### Computed net spin moment per atom, density and lattice parameter a of crystals of space group P3m1 that contain iridium

For 15 crystals of space group P3m1 that contain iridium, the table gives the net spin moment per atom, density and lattice parameter a as calculated with PBEsol. The calculations were run in VASP.

| crystal | net moment per atom (μB) | density (g/cm³) | a (Å) |
|---|---|---|---|
| Al3CoNiIr | 0.03 | 8.82 | 4.1067 |
| NiIr | 0.07 | 16.63 | 2.6496 |
| Al3CoIr4 | 0.12 | 13.93 | 2.7737 |
| CoNi2Ir3Si3 | 0.13 | 11.48 | 3.8137 |
| CoIrMo2 | 0.15 | 13.25 | 2.7103 |
| NiCuIr | 0.18 | 14.22 | 2.6192 |
| NiAgIr2 | 0.19 | 16.44 | 2.6942 |
| FeNi2Ir3Si3 | 0.22 | 11.38 | 3.8231 |
| Ni2CuIr3 | 0.24 | 16.46 | 2.6578 |
| Ni2AgIr3 | 0.25 | 16.46 | 2.6851 |
| Co2Cu2PtIr | 0.62 | 14.07 | 2.6249 |
| CoIr | 0.79 | 16.67 | 2.6411 |
| Co2RhIr | 0.83 | 13.92 | 2.6286 |
| Co7Ir3 | 1.13 | 13.93 | 2.5998 |
| Co3Ir | 1.24 | 13.20 | 2.5835 |

The smallest net spin moment per atom belongs to Al3CoNiIr, at 0.03 μB. The largest belongs to Co3Ir, at 1.24 μB. As a rule, a larger lattice parameter a goes with a smaller net spin moment per atom in this table, with some exceptions. Compare FeNi2Ir3Si3 and NiIr: the lattice parameter a is larger for FeNi2Ir3Si3 (3.8231 Å, against 2.6496 Å), but the net spin moment per atom is larger (0.22 μB, against 0.07 μB). The same happens with Ni2AgIr3 and NiCuIr. Although Ni2AgIr3 has a larger lattice parameter a than NiCuIr (2.6851 Å versus 2.6192 Å), it has a net spin moment per atom of 0.25 μB, which is larger than the 0.18 μB found for NiCuIr. NiCuIr and CoIr have nearly the same lattice parameter a (2.6192 Å and 2.6411 Å), but clearly different net spin moments per atom: 0.18 μB against 0.79 μB. Whether every one of these crystals can be made is not something these calculations can tell us, and a few exist only on paper.